Survey of minimum direct gap and ionisation energy across sheets that contain tin

For each of 14 sheets that contain tin, the minimum direct gap and ionisation energy given in the table were obtained from LDA calculations carried out with GPAW. Structural relaxation was carried out beforehand with a different method, r2SCAN+rVV10.

| crystal | form | minimum direct gap (eV) | ionisation energy (eV) |
|---|---|---|---|
| SnTe | 2 layers | 0.500 | 4.294 |
| Sn2TeSe | 2 layers | 0.864 | 4.551 |
| SnSe | 2 layers | 1.100 | 4.694 |
| GeSnSb4Te8 | single layer | 0.778 | 4.753 |
| Sn2SeS | single layer | 1.402 | 4.793 |
| GeSnBi4Te8 | 2 layers | 0.657 | 4.959 |
| GeSnSeS | 2 layers | 1.124 | 5.053 |
| SnBiSbTe4 | single layer | 0.830 | 5.208 |
| HfSnO3 | 2 layers | 3.329 | 5.215 |
| SnO | single layer | 2.844 | 5.661 |
| PtSnSe4 | 2 layers | 1.115 | 5.687 |
| MgSnP2S6 | 2 layers | 2.209 | 5.796 |
| SnPS3 | 3 layers | 1.600 | 5.909 |
| SnPHO3 | 2 layers | 3.886 | 6.015 |

The minimum direct gap ranges from 0.500 eV for SnTe to 3.886 eV for SnPHO3. A positive relation between minimum direct gap and ionisation energy is apparent. Crystals whose minimum direct gap is larger generally have a higher ionisation energy, though not in every case. One departure from the trend concerns Sn2TeSe and GeSnBi4Te8. With 0.864 eV against 0.657 eV, Sn2TeSe has the larger minimum direct gap, but its ionisation energy (4.551 eV) is lower than that of GeSnBi4Te8 (4.959 eV).